The table lists substitution energy and distance to the site's neighbours for 13 bismuth-doped crystals. All values were calculated at the PET-OMat-S level with UPET.

| crystal | crystal structure | defect | substitution energy (eV) | mean distance to neighbours (Å) |
|---|---|---|---|---|
| ZrO2 | rutile | Bi-doped, cell of 24 atoms | 7.8 | 2.248 |
| Hf2Nb2CN3 | Pm | Bi-doped, cell of 32 atoms | 6.0 | 2.429 |
| Ti3SnS8 | – | Bi-doped, sheet, cell of 36 atoms | 3.7 | 2.732 |
| MgZnSnO4 | Imma | Bi-doped, cell of 28 atoms | 2.7 | 2.258 |
| ZnCdSe2 | P3m1 | Bi-doped, cell of 32 atoms | 2.6 | 2.769 |
| Y4Te4SeS | Imm2 | Bi-doped, cell of 30 atoms | 2.3 | 3.208 |
| Cu2ZnSnS4 | I-4 | Bi-doped, cell of 32 atoms | 2.3 | 2.713 |
| Pt2SiGe | P2_1/m | Bi-doped, cell of 32 atoms | 1.8 | 2.886 |
| SnPbTeSe | R3m | Bi-doped, cell of 28 atoms | 1.2 | 3.184 |
| SnPb2S3 | P-3m1 | Bi-doped, cell of 24 atoms | 0.8 | 2.919 |
| Ge7Sn | P3m1 | Bi-doped, cell of 32 atoms | 0.6 | 2.750 |
| SiGeSn | P3m1 | Bi-doped, cell of 24 atoms | 0.6 | 2.841 |
| Sr2As | I4/mmm | Bi-doped, cell of 30 atoms | 0.5 | 3.514 |

Of all entries, Bi-doped ZrO2 has the highest substitution energy, 7.8 eV. Bi-doped Sr2As has the lowest one, 0.5 eV. Crystals with a larger distance to the site's neighbours mostly have a lower substitution energy.

Bi-doped Y4Te4SeS and Bi-doped Ge7Sn go against this tendency. Bi-doped Y4Te4SeS has the larger distance to the site's neighbours (3.208 Å against 2.750 Å), but its substitution energy is higher (2.3 eV against 0.6 eV). Another exception is Bi-doped SnPbTeSe compared with Bi-doped SiGeSn. The larger distance to the site's neighbours belongs to Bi-doped SnPbTeSe, with 3.184 Å versus 2.841 Å for Bi-doped SiGeSn. The substitution energy of Bi-doped SnPbTeSe is still higher, at 1.2 eV versus 0.6 eV for Bi-doped SiGeSn. Compare Bi-doped ZrO2 and Bi-doped MgZnSnO4. The distance to the site's neighbours is almost equal (2.248 Å and 2.258 Å). The substitution energy is clearly different (7.8 eV and 2.7 eV). 3 crystals in the table contain germanium. Their mean substitution energy is 1.0 eV, compared with 3.0 eV for the remaining ones. The defects are neutral. Their energies are for atoms exchanged with the pure elements.